**Outward shift of the neighbours and maximum shift of a host atom across point defects in crystals that contain zirconium**

What we had here were 7 point defects in crystals that contain zirconium, and for each of them we calculated the outward shift of the neighbours and maximum shift of a host atom with PET-OMAD-S, using UPET.

| crystal | crystal structure | defect | mean outward shift of neighbours (Å) | max. shift of a host atom (Å) |
|---|---|---|---|---|
| ZrWC2 | R-3m | C vacancy, cell of 27 atoms | 0.087 | 0.124 |
| ZrOs | CsCl type | Zr vacancy, cell of 31 atoms | 0.035 | 0.097 |
| ZrHfN2 | I4_1/amd | Zr vacancy, cell of 31 atoms | 0.044 | 0.078 |
| Zr2Hf4C3N3 | Cm | N vacancy (site 3 of 3), cell of 23 atoms | 0.038 | 0.044 |
| ZrHfCN | R3m | Zr-on-Hf antisite, +2% biaxial strain in the (0001) plane, cell of 28 atoms | 0.023 | 0.031 |
| Zr2Al3Au | R-3m | Al-on-Au antisite, cell of 48 atoms | 0.028 | 0.031 |
| ZrHfC2 | R-3m | Hf-on-Zr antisite, cell of 28 atoms | -0.013 | 0.013 |

On the whole, outward shift of the neighbours and maximum shift of a host atom moved together here. Where the outward shift of the neighbours was larger, the maximum shift of a host atom was mostly larger. The Zr vacancy in ZrHfN2 and the Zr vacancy in ZrOs were among the cases that broke the trend. With 0.044 Å, the Zr vacancy in ZrHfN2 had an outward shift of the neighbours that was larger than the 0.035 Å of the Zr vacancy in ZrOs, and still its maximum shift of a host atom of 0.078 Å was smaller than the 0.097 Å of the Zr vacancy in ZrOs. The 4 crystals that contain hafnium had a mean maximum shift of a host atom of 0.042 Å, compared with 0.084 Å for the others.